## Table of density and mean nearest-neighbour distance, crystals of space group P4/mmm

Calculation setup: PET-OMAD-S, code UPET. The table gives density and mean nearest-neighbour distance for 8 crystals of space group P4/mmm.

\begin{tabular}{lrr}
\hline
crystal & density (g/cm³) & mean nearest-neighbour distance (Å) \\
\hline
CsKCl2 & 2.75 & 3.3187 \\
MgAl & 2.26 & 2.9732 \\
Al7Ga & 3.30 & 2.8342 \\
Ti3Al5 & 3.70 & 2.7527 \\
TaRu & 15.15 & 2.7262 \\
Ti2AlCu & 5.26 & 2.7250 \\
TaWSi4 & 9.52 & 2.6204 \\
LiCu4As2P & 4.89 & 2.3588 \\
\hline
\end{tabular}

- Of all entries, CsKCl2 has the largest mean nearest-neighbour distance, at 3.3187 Å. LiCu4As2P has the smallest, at 2.3588 Å.
- Density and mean nearest-neighbour distance run against each other here: a higher density mostly comes with a smaller mean nearest-neighbour distance.
- The tendency breaks for TaRu and LiCu4As2P. Although the density of TaRu (15.15 g/cm³) is higher than that of LiCu4As2P (4.89 g/cm³), the mean nearest-neighbour distance of TaRu (2.7262 Å) is larger than that of LiCu4As2P (2.3588 Å).